## Crystals of four elements: formation energy, mean nearest-neighbour distance and density

This table holds calculated values of the formation energy, mean nearest-neighbour distance and density for 11 crystals of four elements, obtained with MACE-MPA-0 in MACE 0.3.16.

```
crystal       structure  formation energy (eV/atom)  mean nearest-neighbour distance (Å)  density (g/cm³)
Cu2Ag2BrCl3        Pmm2                     -0.3815                                 2.60             5.36
AlIn3Sb2P2         Pmm2                     -0.1842                                 2.58             4.79
AlGaInAs3          P3m1                     -0.3349                                 2.51             4.72
Zr4CoNi3Si4          Pm                     -0.8995                                 2.49             6.55
Fe3Ni2Ir4Si3      P-3m1                     -0.2873                                 2.41            12.35
Ni3RuSiGe        Pmn2_1                     -0.3797                                 2.35             8.69
VCo2MoSi2        Pmn2_1                     -0.5606                                 2.33             7.28
La2LuScO6        P4/mmm                     -3.4299                                 2.22             6.90
CaNb2PbO6          P4mm                     -2.4588                                 2.15             6.47
Yb2TiSnO6        P4/mmm                     -2.8363                                 2.09             8.25
ZrHf2SiO8            P2                     -3.3420                                 1.93             6.48
```

In most cases, a crystal with a higher formation energy also has a larger mean nearest-neighbour distance. Compared with Cu2Ag2BrCl3, Fe3Ni2Ir4Si3 has a higher formation energy, -0.2873 eV/atom against -0.3815 eV/atom, but a mean nearest-neighbour distance that is smaller, 2.41 Å against 2.60 Å.

Ni3RuSiGe and Zr4CoNi3Si4 form a further exception: Ni3RuSiGe has the higher formation energy (-0.3797 eV/atom against -0.8995 eV/atom), yet its mean nearest-neighbour distance of 2.35 Å is smaller than the 2.49 Å of Zr4CoNi3Si4. The 4 crystals that contain oxygen have a mean formation energy of -3.0168 eV/atom, the others a mean of -0.4325 eV/atom. The formation energy is highest for AlIn3Sb2P2, at -0.1842 eV/atom, and lowest for La2LuScO6, at -3.4299 eV/atom.